Entries: 9 crystals that contain zirconium. Columns: density of states near the Fermi level and formation energy, as calculated with PBE in SIESTA 5.4.2. The mean atomic mass follows directly from the formula and is not a calculated value.

```
crystal    structure  DOS within 0.2 eV of the Fermi level (states/eV per atom)  mean atomic mass (u)  formation energy (eV/atom)
ZrTaN2          P3m1                                                        0.7                  75.0                     -1.1622
ZrHfNbN3        P3m1                                                        0.4                  67.4                     -1.7094
Ba2ZrTaO6     P4/mmm                                                        0.2                  64.3                     -3.2067
ZrSnS4          Cmmm                                                        0.1                  56.4                     -0.8590
Zr3MoN4        P-6m2                                                        0.6                  53.2                     -1.4553
Zr5CN4          C2/m                                                        0.3                  52.4                     -1.8155
Zr2TiVSi4       Pmmm                                                        0.5                  49.2                     -0.4562
ZrHfTi3N5       Imm2                                                        0.4                  48.3                     -1.9388
ZrSi3N4         R-3m                                                        0.2                  28.9                     -0.4642
```

Knowing the mean atomic mass of a crystal here says little about its formation energy. Of all entries, Zr2TiVSi4 has the highest formation energy at -0.4562 eV/atom, while Ba2ZrTaO6 has the lowest at -3.2067 eV/atom. Zr2TiVSi4 (mean atomic mass 49.2 u, formation energy -0.4562 eV/atom) and ZrHfTi3N5 (mean atomic mass 48.3 u, formation energy -1.9388 eV/atom) match in mean atomic mass but not in formation energy.